## Effective electron mass and density computed for a set of crystals that contain sulfur

The table lists the effective electron mass and density of 11 crystals that contain sulfur, calculated with PBEsol in GPAW 26.7.0.

```
crystal     structure  electron mass (mₑ)  density (g/cm³)
Si2SeS3            C2                0.48              2.8
HfS2           Pca2_1                0.83              7.0
ZnCuAgSiS4        I-4                0.19              4.3
BaHfSO2        P4/mmm                0.38              7.1
Cu4SO           P-43m                0.18              5.3
NaTaS3            R3c                0.51              4.8
TaCu3S4         P-43m                1.23              5.1
SnPbS4            I-4                0.21              4.6
Al8C4S3O          R3m                0.32              2.6
Zn2SeS         Pmn2_1                0.13              4.8
Rb2B2SeS5        P2_1                1.35              3.1
```

The calculated effective electron mass was largest for Rb2B2SeS5 (1.35 mₑ) and smallest for Zn2SeS (0.13 mₑ). No clear relation between effective electron mass and density was seen in this table. It was not shown by calculations of this kind that all of these crystals can be made, and some exist only on paper.